### Calculated formation energy and mean nearest-neighbour distance of crystals of space group Cmmm

Listed here are 9 crystals of space group Cmmm with their formation energy and mean nearest-neighbour distance. The values come from calculations with PBEsol, run in the unnamed plane-wave code.

```
crystal,formation energy (eV/atom),mean nearest-neighbour distance (Å)
Ca2NiH4,-0.4611,1.8239
Fe4TeSeO12,-1.1205,1.8749
HfTiO4,-3.2785,1.9817
Hf2TiC3,-0.9272,2.2260
VNi3Si8,-0.3191,2.3370
ZrHfV4Co4,0.0556,2.3975
MnFeNi6,-0.0894,2.4581
Au3SnSb2,-0.0013,2.7862
MgIn2,-0.0423,3.0230
```

The formation energy and the mean nearest-neighbour distance mostly rise together in this table. Against the trend, Ca2NiH4 combines a higher formation energy than HfTiO4 (-0.4611 eV/atom versus -3.2785 eV/atom) with a smaller mean nearest-neighbour distance (1.8239 Å versus 1.9817 Å). A mean formation energy of -1.3834 eV/atom holds for the 3 crystals that contain hafnium. For the remaining crystals it is -0.3390 eV/atom. Of the crystals listed, ZrHfV4Co4 has the highest formation energy, 0.0556 eV/atom, and HfTiO4 the lowest, -3.2785 eV/atom.